## Results for hafnium vacancies: defect formation energy, maximum shift of a host atom and outward shift of the neighbours

Calculations with MACE-MPA-0 in MACE yield the defect formation energy, maximum shift of a host atom and outward shift of the neighbours of the 8 hafnium vacancies in the table.

| crystal | crystal structure | defect | defect formation energy (eV) | max. shift of a host atom (Å) | mean outward shift of neighbours (Å) |
|---|---|---|---|---|---|
| ZrHf3O8 | P-4m2 | Hf vacancy (site 1 of 2), cell of 47 atoms | 16.0 | 0.36 | 0.35 |
| Hf3TiO8 | P-43m | Hf vacancy, cell of 23 atoms | 16.2 | 0.35 | 0.23 |
| Hf2N2O | I4/mmm | Hf vacancy, cell of 24 atoms | 9.2 | 0.28 | 0.22 |
| Hf2Ti6CN7 | I4/mmm | Hf vacancy, cell of 31 atoms | 4.5 | 0.15 | 0.01 |
| Hf2CuSb3 | P-4m2 | Hf vacancy, cell of 23 atoms | 2.3 | 0.13 | -0.02 |
| Hf2PN | R-3m | Hf vacancy, cell of 27 atoms | 2.4 | 0.13 | 0.10 |
| HfTiC2 | R-3m | Hf vacancy, cell of 27 atoms | 7.5 | 0.10 | 0.10 |
| ZrHf3Si4Se2S2 | I4mm | Hf vacancy (next to 4 S, 1 Se and 4 Si), cell of 47 atoms | 3.8 | 0.06 | 0.00 |

Of the crystals listed, the Hf vacancy in ZrHf3O8 has the largest maximum shift of a host atom, at 0.36 Å, and the Hf vacancy in ZrHf3Si4Se2S2 the smallest maximum shift of a host atom, at 0.06 Å. Crystals with a larger maximum shift of a host atom tend to have a larger outward shift of the neighbours as well. The tendency does not hold for the Hf vacancy in Hf2Ti6CN7 and the Hf vacancy in Hf2PN: the maximum shift of a host atom of the Hf vacancy in Hf2Ti6CN7 is larger (0.15 Å against 0.13 Å), but its outward shift of the neighbours, 0.01 Å, is smaller than that of the Hf vacancy in Hf2PN, 0.10 Å. The defects are neutral, and their energies refer to atoms exchanged with the pure elements.